### Table of Young's modulus, mean nearest-neighbour distance, elastic constant C44 and elastic constant C12 for crystals that contain gallium

The table covers 14 crystals that contain gallium. For each one it lists the Young's modulus, mean nearest-neighbour distance, elastic constant C44 and elastic constant C12, as calculated in UPET 0.3.1 with PET-MAD-S 1.6.

```
crystal,structure,Young's modulus (GPa),mean nearest-neighbour distance (Å),C44 (GPa),C12 (GPa)
Al4GaN5,R-3m,450.25,2.029,160.18,112.3
TiGaAgRu,I-4m2,126.94,2.664,69.45,173.6
YGaIn2O6,R3,178.19,2.055,66.27,155.2
Sc3AlGa2N6,P3m1,171.11,1.976,58.47,111.8
GaW4Se8,F-43m,124.84,2.450,55.07,67.8
Ga2BSb2As,P3m1,105.55,2.355,37.59,34.0
Ga2In2SbP3,R3m,79.04,2.476,29.45,38.6
GaIn6P7,R3m,81.65,2.511,27.56,44.3
Sc2AlGaAs4,P4/mmm,105.19,2.688,24.61,55.9
Ga2TeS2,I4_1md,55.05,2.352,23.69,14.4
Y4GaSb,R-3m,43.42,3.016,15.37,45.7
LaGaRu,P4/nmm,68.45,2.702,15.34,60.1
Al2GaInSe6,P-3m1,43.20,2.528,13.09,38.5
NaAlGa3,P6/mmm,31.55,2.782,7.63,27.2
```

If we sort the table by mean nearest-neighbour distance, Y4GaSb comes out on top with 3.016 Å and Sc3AlGa2N6 at the bottom with 1.976 Å. In most cases, going to a crystal with a higher Young's modulus brings a smaller mean nearest-neighbour distance. TiGaAgRu and Ga2TeS2 run against this: TiGaAgRu has the higher Young's modulus (126.94 GPa against 55.05 GPa), yet its mean nearest-neighbour distance is larger (2.664 Å against 2.352 Å).